**Calculated shear modulus and minimum optical phonon frequency of crystals that contain barium**

Consider 14 crystals that contain barium. For each of them, shear modulus and minimum optical phonon frequency were calculated with PET-OMat-S, using UPET, and the results are collected in the table.

```
crystal     structure  shear modulus (GPa)  min. optical phonon at Γ (cm⁻¹)
Ba2NbAlO6      P4/mmm               100.13                           106.45
Ba2VAsO6       P4/mmm                88.93                          -292.95
Ba2VRuO6       P4/mmm                88.42                           101.28
Ba2VNiO6       P4/mmm                71.30                          -390.49
BaSrRu2O6       Fm-3m                67.23                          -139.30
Ba2Pd5Pt5        Cmmm                52.62                            58.65
Ba2LaVO6         I4/m                36.51                            35.63
Ba2CaSi6        P-3m1                33.23                            64.85
BaPd2AsP         P4mm                25.94                            81.16
BaCdSeO          Cmcm                18.29                           -82.26
BaPd2Bi2       P4/mmm                15.62                            11.85
Ba2HfTe4       I4/mmm                15.36                           -28.84
BaGa2Te4         Cccm                11.01                            27.97
BaTaAl4Au4       P4mm                 9.38                            26.19
```

Reading down the column, Ba2NbAlO6 has the highest shear modulus, 100.13 GPa, and BaTaAl4Au4 the lowest, 9.38 GPa. For this set, knowing shear modulus tells us little about minimum optical phonon frequency. The 7 crystals that contain oxygen have a mean shear modulus of 67.26 GPa. The others average 23.31 GPa. For Ba2VAsO6 the shear modulus is 88.93 GPa, for Ba2VRuO6 it is 88.42 GPa, nearly equal. Their minimum optical phonon frequency, however, is -292.95 cm⁻¹ and 101.28 cm⁻¹ respectively. Negative entries in the table of phonon frequencies should be read as imaginary frequencies. Their presence shows that the structure is not stable in the form given.